For 10 crystals of space group Amm2, we calculated the effective hole mass and refractive index with PBEsol in VASP, and the results are listed in the table.

| crystal | hole mass (mₑ) | long-wavelength refractive index |
|---|---|---|
| GeSnO3 | 1.54 | 2.33 |
| Na4CrSO8 | 3.89 | 1.62 |
| Ga3AlN4 | 0.43 | 2.35 |
| NbPb2BiO6 | 0.61 | 2.48 |
| HfTi3O8 | 1.49 | 2.45 |
| Al3InO4 | 0.96 | 2.15 |
| CsRbAg4I6 | 0.69 | 2.08 |
| CaTiO3 | 1.26 | 2.40 |
| Y3BiSeSO4 | 1.36 | 2.66 |
| HfSi3C4 | 1.41 | 3.15 |

For this set of crystals, effective hole mass and refractive index appear to be unrelated. If we sort the table by effective hole mass, Na4CrSO8 comes out on top with 3.89 mₑ and Ga3AlN4 at the bottom with 0.43 mₑ.